# Crystals that contain titanium: calculated c-axis Drude plasma energy and elastic constant C12

This table collects calculated c-axis Drude plasma energy and elastic constant C12 for 9 crystals that contain titanium, obtained with PBEsol in GPAW 26.7.0.

```json
[
  {"crystal": "TiTaC2 (P4/mmm)", "c-axis Drude plasma energy (eV)": 6.3, "C12 (GPa)": 207.5},
  {"crystal": "TiTaMo (P3m1)", "c-axis Drude plasma energy (eV)": 5.9, "C12 (GPa)": 177.6},
  {"crystal": "Ti2RuMo (P4/mmm)", "c-axis Drude plasma energy (eV)": 6.4, "C12 (GPa)": 157.7},
  {"crystal": "TiCu (P4/mmm)", "c-axis Drude plasma energy (eV)": 5.6, "C12 (GPa)": 138.0},
  {"crystal": "Ti2AlRu (P4/mmm)", "c-axis Drude plasma energy (eV)": 3.0, "C12 (GPa)": 129.9},
  {"crystal": "HfTiCN (P4/mmm)", "c-axis Drude plasma energy (eV)": 6.1, "C12 (GPa)": 191.3},
  {"crystal": "TiWSi2Ge2 (P4mm)", "c-axis Drude plasma energy (eV)": 3.7, "C12 (GPa)": 142.9},
  {"crystal": "HfTiGe2 (P4/mmm)", "c-axis Drude plasma energy (eV)": 2.5, "C12 (GPa)": 148.6},
  {"crystal": "TiAl2W (P4/mmm)", "c-axis Drude plasma energy (eV)": 5.5, "C12 (GPa)": 51.8}
]
```

A higher c-axis Drude plasma energy mostly goes with a higher elastic constant C12 in this table. An exception appears when TiAl2W is compared with HfTiGe2. With a c-axis Drude plasma energy of 5.5 eV against 2.5 eV, TiAl2W has the higher c-axis Drude plasma energy, while its elastic constant C12 (51.8 GPa) is lower than that of HfTiGe2 (148.6 GPa).

The tendency likewise fails for Ti2RuMo and HfTiCN. With 6.4 eV, Ti2RuMo exceeds HfTiCN (6.1 eV) in c-axis Drude plasma energy, yet the elastic constant C12 of Ti2RuMo (157.7 GPa) is lower than that of HfTiCN (191.3 GPa). Of all entries, TiTaC2 has the highest elastic constant C12 (207.5 GPa) and TiAl2W the lowest elastic constant C12 (51.8 GPa).